**Minimum optical phonon frequency, maximum zone-centre phonon frequency without LO shift and lattice parameter a of crystals of space group P3m1 that contain carbon**

Here are 17 crystals of space group P3m1 that contain carbon. Their minimum optical phonon frequency, maximum zone-centre phonon frequency without LO shift and lattice parameter a were calculated with r2SCAN in the unnamed plane-wave code.

```
crystal     min. optical phonon at Γ (cm⁻¹)  max. phonon at Γ, no LO shift (cm⁻¹)  a (Å)
TiVCN                                   257                                745.06  2.907
VWCN                                    244                                726.18  2.839
SiC2                                    238                               1130.87  2.930
V2WCN2                                  184                                729.40  2.808
TiWC                                    180                                677.32  2.997
SiSnC2                                  176                                805.53  3.320
Nb2WCN2                                 153                                710.40  2.939
Si4GeC5                                 138                                931.74  3.107
Ta2WCN2                                 129                                721.97  2.930
HfMoC                                   124                                619.53  3.125
HfTaC                                   108                                597.19  3.177
TiAl2Mo3C2                               85                                675.36  3.017
Ta3WC2                                   73                                662.40  3.098
SnC                                      68                                659.66  3.567
Si3Ge2SnC2                               66                                729.29  3.618
Hf3Al2WC2                                58                                628.43  3.192
GePb2C                                   33                                448.54  4.081
```

At 4.081 Å, the lattice parameter a of GePb2C is the largest here. The lattice parameter a of V2WCN2, 2.808 Å, is the smallest. Crystals with a higher minimum optical phonon frequency mostly have a smaller lattice parameter a.

An exception: SiSnC2 has a higher minimum optical phonon frequency than TiAl2Mo3C2 (176 cm⁻¹, 85 cm⁻¹), and still its lattice parameter a is larger (3.320 Å, 3.017 Å). For the 3 entries that contain germanium, the lattice parameter a averages 3.602 Å. The remaining ones average 3.060 Å. Keep in mind that this type of calculation doesn't establish that every crystal listed can be made. Some are hypothetical.